Here we compare outward shift of the neighbours and defect formation energy for 9 point defects in crystals that contain indium. The values come from calculations with PBEsol, run in VASP.

```
crystal      crystal structure                                                                       defect  mean outward shift of neighbours (Å)  defect formation energy (eV)
AlInO3                    C2/m                                          Al-on-In antisite, cell of 30 atoms                                -0.179                        -3.167
MgIn2                     C2/m                                          Mg-on-In antisite, cell of 27 atoms                                -0.016                         0.172
In4CuAg                   I422                                                 In vacancy, cell of 23 atoms                                -0.052                         0.767
Al3InSb2As2               Pmm2                  In-on-As antisite (next to 2 Al and 2 In), cell of 32 atoms                                 0.135                         2.143
In3As2P                  I-4m2  In-on-P antisite, −1.5% biaxial strain in the (001) plane, cell of 30 atoms                                 0.176                         2.164
YSc3In2N6                 Amm2                     N vacancy (next to 2 In, 3 Sc and 1 Y), cell of 23 atoms                                 0.001                         2.324
Sc3In               Cu3Au type                                                 In vacancy, cell of 31 atoms                                 0.023                         2.551
Al4GaInN6                   Cm                            In-on-Al antisite (site 2 of 4), cell of 36 atoms                                 0.197                         3.400
Al2In5N7                    C2                                                 Al vacancy, cell of 27 atoms                                 0.311                         9.505
```

Of all the crystals here, the Al vacancy in Al2In5N7 has the largest outward shift of the neighbours. Its value is 0.311 Å. The smallest outward shift of the neighbours is that of the Al-on-In antisite in AlInO3, -0.179 Å. Defect formation energy and outward shift of the neighbours tend to move together. Where the defect formation energy is higher, the outward shift of the neighbours is mostly larger. Not every crystal fits. The N vacancy in YSc3In2N6 has a higher defect formation energy than the In-on-As antisite in Al3InSb2As2 (2.324 eV against 2.143 eV), but a smaller outward shift of the neighbours (0.001 Å against 0.135 Å). Another case goes against the trend. Compare the In vacancy in Sc3In with the In-on-P antisite in In3As2P. For defect formation energy, the In vacancy in Sc3In leads with 2.551 eV, while the In-on-P antisite in In3As2P has 2.164 eV. For outward shift of the neighbours, the order does not follow: the In vacancy in Sc3In has 0.023 Å, the In-on-P antisite in In3As2P has 0.176 Å, so the value for the In vacancy in Sc3In is smaller. The 3 crystals that contain nitrogen have a mean outward shift of the neighbours of 0.170 Å. The others average 0.015 Å.